## Table of change in volume per atom, distance to the site's neighbours and substitution energy for point defects in crystals that contain tin

Below are the change in volume per atom, distance to the site's neighbours and substitution energy of 14 point defects in crystals that contain tin. Every value was computed with PBEsol using the unnamed code.

| crystal | crystal structure | defect | change in volume (%) | mean distance to neighbours (Å) | substitution energy (eV) |
|---|---|---|---|---|---|
| Mo3Sn | Pm-3n | Ga-doped, cell of 32 atoms | -1.1 | 2.77 | -0.828 |
| CuSn | NiAs type | Fe-doped, cell of 32 atoms | -0.8 | 2.58 | 0.500 |
| Cu2ZnSnS4 | I-4 | Sc-doped, cell of 32 atoms | -0.4 | 2.44 | -2.736 |
| SiSnSe2S2 | C2 | Al-doped, +3% biaxial strain in the (001) plane, cell of 30 atoms | -0.3 | 2.32 | 0.361 |
| Si9Sn | R3m | Sb-doped, cell of 40 atoms | -0.1 | 2.56 | 0.300 |
| Nb3Sn | Pm-3n | Pb-doped, cell of 32 atoms | 0.4 | 2.97 | 1.109 |
| Ga4SnSb2Se | I-42m | Bi-doped, cell of 40 atoms | 0.5 | 2.71 | 0.400 |
| Sn2TeS3 | R-3m | As-doped, cell of 24 atoms | 0.9 | 2.75 | 1.390 |
| Cd3Cu2Sn3O8 | C2 | Ag-doped, cell of 32 atoms | 1.0 | 2.75 | 1.270 |
| ZnSnAs2 | I-42d | Bi-doped, cell of 32 atoms | 1.1 | 2.78 | 1.039 |
| Sn4As3 | R-3m | Sb-doped, cell of 28 atoms | 1.4 | 2.99 | 0.238 |
| Ba2SnO4 | I4/mmm | Pb-doped, cell of 35 atoms | 1.5 | 2.15 | 2.743 |
| MgScGaSnN4 | Pm | Si-doped, cell of 32 atoms | 4.3 | 2.51 | 3.647 |
| SnO2 | Pa-3 | P-doped, cell of 24 atoms | 8.0 | 2.17 | 5.233 |

In this set, Ga-doped Mo3Sn has the smallest change in volume per atom, at -1.1 %, and P-doped SnO2 the largest change in volume per atom, at 8.0 %. A larger change in volume per atom tends to go with a higher substitution energy, although not in every case.

This does not hold for Sb-doped Sn4As3 and Pb-doped Nb3Sn. The change in volume per atom of Sb-doped Sn4As3 is larger (1.4 % against 0.4 %), but its substitution energy of 0.238 eV is lower than the 1.109 eV of Pb-doped Nb3Sn. The mean change in volume per atom is 3.5 % for the 3 crystals that contain oxygen and 0.5 % for all the others. The defects are neutral, and their energies are for atoms exchanged with the pure elements.